The table below gives the formation energy and Young's modulus of 16 crystals of space group F-43m that contain platinum, all calculated with PET-OMat-S in UPET 0.3.1. The calculations do not establish that all of these crystals can be made. A few of them exist only on paper.

| crystal | formation energy (eV/atom) | Young's modulus (GPa) |
|---|---|---|
| ScZrPt4 | −0.90 | 233.3 |
| MnGaPtRu | −0.37 | 207.5 |
| MnGaPtOs | −0.19 | 192.1 |
| CaZrPt4 | −0.83 | 182.0 |
| LuZrPt4 | −0.95 | 180.6 |
| TiCoPtMo | −0.25 | 152.1 |
| LaGdPt4 | −1.09 | 144.3 |
| YZrPt4 | −0.94 | 142.2 |
| AlAgPtRu | −0.16 | 123.1 |
| LiTiFePt | −0.38 | 107.4 |
| Li2InPt | −0.59 | 55.3 |
| CuAgPtSn | −0.12 | 40.5 |
| LiInPtPb | −0.32 | 29.9 |
| GdAgHgPt | −0.49 | 17.5 |
| ZrHfAlPt | −0.38 | 15.7 |
| GdMgHgPt | −0.68 | 12.8 |

The Young's modulus does not follow the formation energy in any clear way in this set. The formation energy is highest for CuAgPtSn (−0.12 eV/atom) and lowest for LaGdPt4 (−1.09 eV/atom). Of the crystals, 5 contain zirconium. Their mean formation energy is −0.80 eV/atom, that of the others −0.42 eV/atom.